The following table gives 9 iron-doped crystals together with their distance to the site's neighbours and maximum atomic spin moment, as obtained from PBEsol calculations run in VASP 6.6.1.

| crystal | crystal structure | defect | mean distance to neighbours (Å) | max. spin moment of an atom (μB) |
|---|---|---|---|---|
| KAlSiO4 | P6_3 | Fe-doped, cell of 42 atoms | 1.78 | 3.059 |
| MnF2 | P4_2/mnm | Fe-doped, cell of 24 atoms | 2.08 | 4.515 |
| TlNi2S2 | I4/mmm | Fe-doped, cell of 25 atoms | 2.19 | 1.919 |
| Sn2SeS3 | Imm2 | Fe-doped, cell of 24 atoms | 2.34 | 1.723 |
| Ni | fcc | Fe-doped, cell of 27 atoms | 2.44 | 2.737 |
| Ni2Ge | P6_3/mmc | Fe-doped, cell of 36 atoms | 2.52 | 1.210 |
| CrSiTe3 | – | Fe-doped, sheet, cell of 30 atoms | 2.63 | 2.988 |
| AlCu | R-3m | Fe-doped, cell of 32 atoms | 2.64 | 1.567 |
| KIn9Co2 | P6/mmm | Fe-doped, cell of 24 atoms | 2.71 | 0.802 |

As a rule, though not without exceptions, the crystals whose maximum atomic spin moment is larger have a smaller distance to the site's neighbours. Fe-doped CrSiTe3 and Fe-doped Sn2SeS3 are an example that does not fit. Although the maximum atomic spin moment of Fe-doped CrSiTe3 is larger (2.988 μB, versus 1.723 μB for Fe-doped Sn2SeS3), its distance to the site's neighbours is larger (2.63 Å, versus 2.34 Å). The maximum atomic spin moment is largest for Fe-doped MnF2 (4.515 μB) and smallest for Fe-doped KIn9Co2 (0.802 μB).